Films that contain iridium compared by work function, mean nearest-neighbour distance and density of states near the Fermi level

Each row gives one of 9 films that contain iridium. The columns hold the work function, mean nearest-neighbour distance and density of states near the Fermi level, as calculated with PBEsol in GPAW.

| crystal | crystal structure | film | work function (eV) | mean nearest-neighbour distance (Å) | DOS within 0.2 eV of the Fermi level (states/eV per atom) |
|---|---|---|---|---|---|
| CuIr(110) | P4/mmm | 11.3 Å | 5.3 | 2.588 | 1.7 |
| ZrHfIr6(111) | – | 9 Å, Zr at the surface | 4.9 | 2.717 | 1.1 |
| Mn2AuIr(110) | P4/mmm | 5.9 Å | 4.8 | 2.632 | 1.1 |
| Cu2Ir(0001) | – | 13 Å, Ir at the surface | 5.8 | 2.546 | 0.8 |
| Ti2Al3Ir3(111) | – | 9 Å, Ir at the surface | 4.6 | 2.575 | 0.7 |
| TiIrSi2(010) | P2_1/m | 8.0 Å | 4.9 | 2.413 | 0.6 |
| TiIrO4(010) | Cmmm | 12.9 Å | 5.8 | 1.936 | 0.5 |
| LiGa4AgIr2(110) | – | 8 Å, Ag at the surface | 4.7 | 2.568 | 0.4 |
| NiIrSi4(11-20) | R-3m | 7.8 Å | 5.1 | 2.360 | 0.4 |

ZrHfIr6(111) has the largest mean nearest-neighbour distance in the table, at 2.717 Å. TiIrO4(010) has the smallest, at 1.936 Å. Where the mean nearest-neighbour distance is larger, the density of states near the Fermi level is mostly higher too. LiGa4AgIr2(110) has a larger mean nearest-neighbour distance than TiIrSi2(010), at 2.568 Å against 2.413 Å. Yet its density of states near the Fermi level is lower, at 0.4 states/eV per atom against 0.6 states/eV per atom. The mean nearest-neighbour distance hardly separates CuIr(110) (2.588 Å) from Ti2Al3Ir3(111) (2.575 Å). The density of states near the Fermi level does, with 1.7 states/eV per atom against 0.7 states/eV per atom.